This entry collects 9 films that contain carbon. For each one I list the surface energy, mean nearest-neighbour distance and density of states near the Fermi level, calculated in VASP at the PBE level.

```json
[
  {"crystal": "HfTa2C3(001)", "crystal structure": "Immm", "film": "4.8 Å", "surface energy (J/m²)": 3.812, "mean nearest-neighbour distance (Å)": 2.2102, "DOS within 0.2 eV of the Fermi level (states/eV per atom)": 0.7},
  {"crystal": "Ta2VCN2(010)", "crystal structure": "Amm2", "film": "18.1 Å", "surface energy (J/m²)": 3.257, "mean nearest-neighbour distance (Å)": 1.9944, "DOS within 0.2 eV of the Fermi level (states/eV per atom)": 0.5},
  {"crystal": "Ta2NbC3(10-10)", "crystal structure": "P-3m1", "film": "11.0 Å", "surface energy (J/m²)": 3.247, "mean nearest-neighbour distance (Å)": 2.1258, "DOS within 0.2 eV of the Fermi level (states/eV per atom)": 0.4},
  {"crystal": "ScVC2(11-20)", "crystal structure": "R-3m", "film": "4.6 Å", "surface energy (J/m²)": 2.726, "mean nearest-neighbour distance (Å)": 2.0556, "DOS within 0.2 eV of the Fermi level (states/eV per atom)": 0.6},
  {"crystal": "RbC8(10-10)", "crystal structure": "P6/mmm", "film": "8.6 Å", "surface energy (J/m²)": 2.482, "mean nearest-neighbour distance (Å)": 1.6121, "DOS within 0.2 eV of the Fermi level (states/eV per atom)": 0.5},
  {"crystal": "Si2C(010)", "crystal structure": "C2/m", "film": "9.7 Å", "surface energy (J/m²)": 1.294, "mean nearest-neighbour distance (Å)": 1.7688, "DOS within 0.2 eV of the Fermi level (states/eV per atom)": 0.2},
  {"crystal": "In2CO(11-20)", "crystal structure": "P3m1", "film": "5.6 Å", "surface energy (J/m²)": 0.942, "mean nearest-neighbour distance (Å)": 2.1601, "DOS within 0.2 eV of the Fermi level (states/eV per atom)": 0.4},
  {"crystal": "GePb2C(10-10)", "crystal structure": "P6_3mc", "film": "7.1 Å", "surface energy (J/m²)": 0.352, "mean nearest-neighbour distance (Å)": 2.4392, "DOS within 0.2 eV of the Fermi level (states/eV per atom)": 0.5},
  {"crystal": "Si2GeC(11-20)", "crystal structure": "P3m1", "film": "8.7 Å", "surface energy (J/m²)": 0.219, "mean nearest-neighbour distance (Å)": 2.0668, "DOS within 0.2 eV of the Fermi level (states/eV per atom)": 0.2}
]
```

I get the smallest mean nearest-neighbour distance for RbC8(10-10) (1.6121 Å) and the largest mean nearest-neighbour distance for GePb2C(10-10) (2.4392 Å). In these crystals the density of states near the Fermi level and the mean nearest-neighbour distance look unrelated.